For 9 films that contain silicon, the table gives the surface energy relative to the bulk and H2, minimum direct gap, electron affinity and ionisation energy that r2SCAN calculations in VASP yield.

| crystal | crystal structure | film | surface energy against bulk and H2 (J/m²) | minimum direct gap (eV) | electron affinity (eV) | ionisation energy (eV) |
|---|---|---|---|---|---|---|
| SiGe5(100) | I-4m2 | 4.0 Å, H-capped | 0.290 | 2.3 | 2.80 | 5.06 |
| SiGe3(100) | C2/m | 6.5 Å, H-capped | 0.283 | 1.4 | 3.44 | 4.80 |
| SiGe(11-20) | wurtzite | 7.9 Å, H-capped | 0.242 | 2.5 | 2.94 | 4.90 |
| Si2Ge3Sn(010) | Imm2 | 6.1 Å, H-capped | 0.234 | 1.3 | 3.15 | 4.38 |
| Si3Sn(100) | Pmn2_1 | 6.0 Å, H-capped | 0.176 | 1.6 | 3.30 | 4.94 |
| Si5Sn(010) | Imm2 | 11.9 Å, H-capped | 0.147 | 0.8 | 3.58 | 4.40 |
| Si3GeSn2(11-20) | P3m1 | 6.1 Å, H-capped | 0.046 | 1.6 | 3.32 | 4.92 |
| SiC(110) | zinc blende | 6.2 Å, H-capped | -0.040 | 2.9 | 2.48 | 5.35 |
| Si5C(100) | I-4m2 | 5.4 Å, H-capped | -0.277 | 0.5 | 3.75 | 4.27 |

The ionisation energy ranges from 4.27 eV for Si5C(100) to 5.35 eV for SiC(110). In most cases, a crystal with a larger minimum direct gap also shows a higher ionisation energy. Compare SiGe(11-20) with Si3Sn(100): the minimum direct gap is 2.5 eV for SiGe(11-20) and 1.6 eV for Si3Sn(100), while the ionisation energy is 4.90 eV and 4.94 eV. So the crystal with the larger minimum direct gap here has the lower ionisation energy.